This page lists the change in volume per atom and distance to the site's neighbours of 16 point defects in crystals that contain oxygen. I calculated all values with CHGNet 0.3.0 in the chgnet package.

| crystal | crystal structure | defect | change in volume (%) | mean distance to neighbours (Å) |
|---|---|---|---|---|
| LiNbO2 | P6_3/mmc | 12.5% Na | 1.77 | 2.246 |
| ScAlO3 | R3c | Cd-doped, cell of 40 atoms | 5.29 | 2.249 |
| ScNbPb2O6 | Amm2 | 8.33% N | 0.35 | 2.267 |
| Zn2CdO3 | P6_3mc | As-doped, cell of 36 atoms | 2.84 | 2.557 |
| HfTi2GeO8 | P3 | 4.17% N | -0.78 | 1.887 |
| NaCrO2 | R-3m | F-doped, cell of 28 atoms | 2.13 | 2.202 |
| NbAlPb2O6 | Pmm2 | 8.33% N | 0.89 | 2.074 |
| Pb2SO5 | C2/m | 25% In | -0.46 | 2.565 |
| MgZnO2 | Pmn2_1 | Li-doped, cell of 32 atoms | -0.02 | 2.026 |
| WMoO6 | P4mm | Ta-doped, −1.5% biaxial strain in the (001) plane, cell of 32 atoms | 1.39 | 1.918 |
| SiCO4 | I4_1md | 25% Ga | 0.68 | 1.745 |
| HfMnO3 | R3c | Cu-doped, cell of 40 atoms | -0.88 | 2.519 |
| Zn2SnO4 | Imma | Sb-doped, cell of 28 atoms | 1.02 | 2.066 |
| NiAg2O2 | R-3m | 12.5% N | -0.12 | 2.012 |
| HfNb3O8 | R-3m | 12.5% N | 0.22 | 2.152 |
| Ga2O3 | C2/m | Fe-doped, cell of 40 atoms | 0.32 | 2.048 |

Change in volume per atom does not follow distance to the site's neighbours in any obvious way in these data. The largest change in volume per atom in the table belongs to Cd-doped ScAlO3 (5.29 %), the smallest to Cu-doped HfMnO3 (-0.88 %).